The table lists the distance to the site's neighbours and change in volume per atom of 14 point defects in crystals that contain antimony, calculated with LDA in CP2K.

```
crystal     crystal structure                      defect  mean distance to neighbours (Å)  change in volume (%)
Ge2SbAsTe5               P3m1  In-doped, cell of 36 atoms                             3.01                   0.3
NiSnSb2                   R3m  In-doped, cell of 28 atoms                             2.98                  -0.5
SbTe                    P-3m1                    16.7% Bi                             2.96                   1.2
Ag12Sn3Sb                Pmm2                    4.17% Mg                             2.95                   0.6
Mo3Sb7                  Im-3m                    3.57% As                             2.72                  -0.7
Sb4Te5Se                  R3m   P-doped, cell of 40 atoms                             2.69                  -1.2
In2SbP                   P3m1  Hg-doped, cell of 36 atoms                             2.66                  -0.5
In3SbAsP                   Cm                     16.7% S                             2.66                  -0.8
Al2InSbAs2               P3m1                    11.1% Se                             2.63                  -0.6
Sb                       R-3m  Co-doped, cell of 32 atoms                             2.62                  -3.8
Al2SbAs                   R3m  Sn-doped, cell of 28 atoms                             2.57                  -0.1
Ga3Sb2P                  P3m1                    16.7% Ge                             2.54                   1.4
CoSb3                    Im-3                    12.5% Ni                             2.53                   0.7
Al4Sb2AsP                 R3m  Si-doped, cell of 32 atoms                             2.42                   0.4
```

Among the listed crystals, the change in volume per atom of Ga3Sb2P with 16.7% Ge is largest and that of Co-doped Sb is smallest, with 1.4 % and -3.8 % respectively. Within this set of crystals, the change in volume per atom cannot be inferred from the distance to the site's neighbours, since no clear connection between the two is present. Al2InSbAs2 with 11.1% Se and Co-doped Sb have nearly the same distance to the site's neighbours (2.63 Å and 2.62 Å), but clearly different values of the change in volume per atom (-0.6 % and -3.8 %).